Crystals that contain arsenic, calculated Poisson's ratio and elastic constant C33

The table lists Poisson's ratio and elastic constant C33 for 9 crystals that contain arsenic, calculated with r2SCAN in the unnamed code.

| crystal | structure | Poisson's ratio | C33 (GPa) |
|---|---|---|---|
| NaAsSe2 | R-3m | 0.232 | 68.9 |
| Nb2V2Si4As3P | I4mm | 0.233 | 350.4 |
| ZnGa2SiAs4 | I-42m | 0.234 | 117.7 |
| ZnGeAs2 | I-42d | 0.240 | 109.5 |
| Al2AsP | P-4m2 | 0.257 | 126.3 |
| Mo2BAs | P-6m2 | 0.258 | 497.6 |
| K4CdAs2 | R-3m | 0.290 | 39.5 |
| In3BAs2P2 | R3m | 0.307 | 160.0 |
| YCd4AsO4 | P4/mmm | 0.323 | 142.1 |

The elastic constant C33 is highest for Mo2BAs, at 497.6 GPa, and lowest for K4CdAs2, at 39.5 GPa. In this table, Poisson's ratio and elastic constant C33 show no clear relation.